## Computed defect formation energy, maximum shift of a host atom and outward shift of the neighbours for point defects in crystals that contain iodine

Each row of the table is one of 13 point defects in crystals that contain iodine, and the columns give the defect formation energy, maximum shift of a host atom and outward shift of the neighbours. These values were obtained by calculation with PET-OMat-S in UPET.

```
crystal     crystal structure                                                                  defect  defect formation energy (eV)  max. shift of a host atom (Å)  mean outward shift of neighbours (Å)
LaCI                        –                                     La vacancy, sheet, cell of 23 atoms                         4.104                          0.448                                  0.18
Hf2Si2PI                 P4mm                     Hf vacancy (next to 4 I and 4 Si), cell of 23 atoms                         1.597                          0.265                                 −0.04
Cs2IBr                 I4/mmm   Br vacancy, −0.8% biaxial strain in the (001) plane, cell of 31 atoms                         3.602                          0.171                                  0.15
MgI2                        –                                      I vacancy, sheet, cell of 35 atoms                         2.366                          0.384                                  0.38
CuI               zinc blende                                            Cu vacancy, cell of 31 atoms                        −0.604                          0.059                                 −0.04
Y3C2I                   P-3m1                               Y vacancy (6-fold site), cell of 23 atoms                         6.922                          0.131                                  0.13
MgCdPI                   P3m1     P vacancy, −1% biaxial strain in the (0001) plane, cell of 35 atoms                         1.292                          0.799                                 −0.19
CsGeI3                    R3m                                            Ge vacancy, cell of 44 atoms                         1.024                          0.328                                  0.28
TlI                 rock salt                                             I vacancy, cell of 31 atoms                         1.915                          0.175                                  0.17
Li4PbSe2I2             P4/mmm                                            Pb vacancy, cell of 35 atoms                         2.409                          0.055                                  0.05
Mg2AsI                   P3m1  I vacancy, −0.75% biaxial strain in the (0001) plane, cell of 35 atoms                         3.057                          0.587                                 −0.45
Sr2H3I                  P-3m1                              H vacancy (12-fold site), cell of 23 atoms                         0.947                          0.094                                 −0.02
SbTe2I                   Pmma                                             I vacancy, cell of 31 atoms                         1.138                          0.317                                 −0.10
```

- Start by finding the ends of the range. The P vacancy in MgCdPI has the largest maximum shift of a host atom in the table, 0.799 Å, and the Pb vacancy in Li4PbSe2I2 has the smallest maximum shift of a host atom, 0.055 Å.
- Knowing the defect formation energy of a crystal in this table tells you little about its maximum shift of a host atom.
- Compare the I vacancy in MgI2 and the Pb vacancy in Li4PbSe2I2. Their defect formation energy is almost identical (2.366 eV and 2.409 eV), while their maximum shift of a host atom differs clearly (0.384 Å and 0.055 Å).
- A mean maximum shift of a host atom of 0.590 Å for the 3 crystals that contain magnesium stands against 0.204 Å for all the others.

The defect energies are for neutral defects, with atoms exchanged with the pure elements.